For 10 crystals that contain barium, the volumes per atom were computed with MACE using MACE-MPA-0. The values are collected in the table below. Unlike the other columns, the mean atomic mass requires no calculation, since it is fixed by the formula.

| crystal | structure | volume per atom (Å³) | mean atomic mass (u) |
|---|---|---|---|
| Ba2MgB6O12 | R-3 | 12.14 | 26.47 |
| Ba2YTi3O8 | P4/mmm | 13.27 | 45.37 |
| Ba2TiRuO6 | Pmm2 | 13.38 | 51.96 |
| Ba2ZnOsO6 | Fm-3m | 13.93 | 62.63 |
| BaSr2Zr3O9 | Cmmm | 14.99 | 48.68 |
| Ba2TaSnO6 | R-3m | 15.39 | 67.03 |
| BaSrPt2O6 | P-6m2 | 15.45 | 71.11 |
| BaZrN2 | R-3m | 16.13 | 64.14 |
| BaHCl | P4/nmm | 23.65 | 57.93 |
| Ba3AlAs3 | Cmce | 33.06 | 94.82 |

Crystals with a larger volume per atom tend to have a higher mean atomic mass as well. The tendency is not without exceptions. Thus BaHCl has a larger volume per atom than Ba2TaSnO6 (23.65 Å³ against 15.39 Å³), yet its mean atomic mass is lower: 57.93 u compared with 67.03 u. The largest volume per atom in the table, 33.06 Å³, belongs to Ba3AlAs3, whereas Ba2MgB6O12 has the smallest, 12.14 Å³. A mean volume per atom of 14.08 Å³ holds for the 7 crystals that contain oxygen, and one of 24.28 Å³ for all other entries.